Below are the Poisson's ratio, shear modulus and longitudinal speed of sound of 7 crystals that contain magnesium. We calculated them with PBEsol+SOC, using the unnamed code.

| crystal | structure | Poisson's ratio | shear modulus (GPa) | longitudinal speed of sound (km/s) |
|---|---|---|---|---|
| MgCuBi | half-Heusler | 0.2937 | 29 | 3.617 |
| Mg3As2 | P-3m1 | 0.3001 | 26 | 5.078 |
| Mg3Sb2 | P-3m1 | 0.3219 | 18 | 4.111 |
| LiMgBi | half-Heusler | 0.2978 | 16 | 3.068 |
| Mg3Bi2 | P-3m1 | 0.3384 | 14 | 3.073 |
| KMgBi | P4/nmm | 0.2418 | 13 | 2.863 |
| CsMgBi | P4/nmm | 0.2351 | 10 | 2.339 |

The shear modulus ranges from 10 GPa for CsMgBi to 29 GPa for MgCuBi. Crystals with a higher longitudinal speed of sound tend to have a higher shear modulus as well. The rule is not strict.

Mg3As2 is an exception. Its longitudinal speed of sound is higher than that of MgCuBi (5.078 km/s against 3.617 km/s). Yet its shear modulus is lower: 26 GPa against 29 GPa. Going down a group gives a clean trend here: Mg3As2 26 GPa, Mg3Sb2 18 GPa, Mg3Bi2 14 GPa. The shear modulus decreases each time.